Table of band gap, density and effective hole mass for crystals of space group Imm2

We have now calculated the band gap, density and effective hole mass for 6 crystals of space group Imm2, using PBEsol in VASP, and the results are collected in the table. The PBEsol band gaps should be read as on the small side, since they are usually below measured ones. Not every crystal in this list is known to be makeable, and calculations like these cannot tell us. Some exist only on paper.

| crystal | band gap (eV) | density (g/cm³) | hole mass (mₑ) |
|---|---|---|---|
| MgZn2Cd2Te5 | 1.1 | 5.375 | 0.2 |
| Cd3SeS2 | 0.8 | 5.134 | 0.2 |
| AlGaBP3 | 0.6 | 3.241 | 0.3 |
| Mg3Zn4Se4S3 | 1.8 | 3.941 | 0.4 |
| Si3SnO8 | 3.3 | 5.122 | 1.3 |
| HfSi2SnO8 | 2.9 | 6.604 | 1.6 |

As a rough rule here, the larger the effective hole mass, the larger the band gap. AlGaBP3 and MgZn2Cd2Te5 go against this. The effective hole mass of AlGaBP3 is larger (0.3 mₑ versus 0.2 mₑ), but its band gap, 0.6 eV, is smaller than the 1.1 eV of MgZn2Cd2Te5. None of the other crystals reaches the band gap of Si3SnO8, which is 3.3 eV, and none goes below that of AlGaBP3, which is 0.6 eV.